**Crystals of space group R-3m: elastic constant C12, effective electron mass and effective hole mass**

The elastic constant C12, effective electron mass and effective hole mass given here for 7 crystals of space group R-3m are computed values. They come from PBE+D3(BJ) calculations carried out with CP2K.

```
crystal   C12 (GPa)  electron mass (mₑ)  hole mass (mₑ)
RbKSn2O3         21                 0.3             0.2
Bi2S3            28                 0.2             0.2
CsBiO2           44                 0.3             1.4
RbBiO2           45                 0.3             1.8
KBiO2            47                 0.3             2.1
LiSbO2           72                 0.4             1.1
LiAsO2           76                 0.4             1.0
```

In this table, elastic constant C12 and effective electron mass mostly rise together. A few crystals may depart from this. Bi2S3 and RbKSn2O3 run against this trend. Bi2S3 has the higher elastic constant C12 (28 GPa against 21 GPa). Yet its effective electron mass is smaller, at 0.2 mₑ against 0.3 mₑ. The series KBiO2 47 GPa, RbBiO2 45 GPa, CsBiO2 44 GPa differs only in one element, taken from successive rows of one group. Each step down the group lowers the elastic constant C12. The elastic constant C12 of LiAsO2 is the highest in this set, at 76 GPa. At the other end, RbKSn2O3 has an elastic constant C12 of 21 GPa.